For 8 films with (100) faces that contain silicon, the surface energy and work function were calculated with LDA using Quantum ESPRESSO 7.5. The results are tabulated below.

| crystal | crystal structure | film | surface energy (J/m²) | work function (eV) |
|---|---|---|---|---|
| Ru5Si3(100) | Pbam | 13.0 Å | 2.908 | 4.812 |
| TiSi(100) | Pnma | 9.6 Å | 2.754 | 3.244 |
| WMoSi4(100) | C2/m | 7.8 Å | 2.729 | 4.604 |
| LiZrSiP(100) | P4/nmm | 7.1 Å | 2.117 | 4.244 |
| HfTiSi3Ge(100) | C2 | 8.6 Å | 1.904 | 4.343 |
| PtIrSi2(100) | Pmn2_1 | 3.5 Å | 1.763 | 4.835 |
| Pt2SiGe(100) | Pmn2_1 | 7.2 Å | 1.657 | 5.076 |
| Si3Ge2C(100) | I-4m2 | 7.2 Å | 1.124 | 4.880 |

Crystals with a larger work function mostly had a lower surface energy. Ru5Si3(100) and LiZrSiP(100) were one exception. Although Ru5Si3(100) had the larger work function (4.812 eV, against 4.244 eV for LiZrSiP(100)), its surface energy of 2.908 J/m² was higher than the 2.117 J/m² of LiZrSiP(100).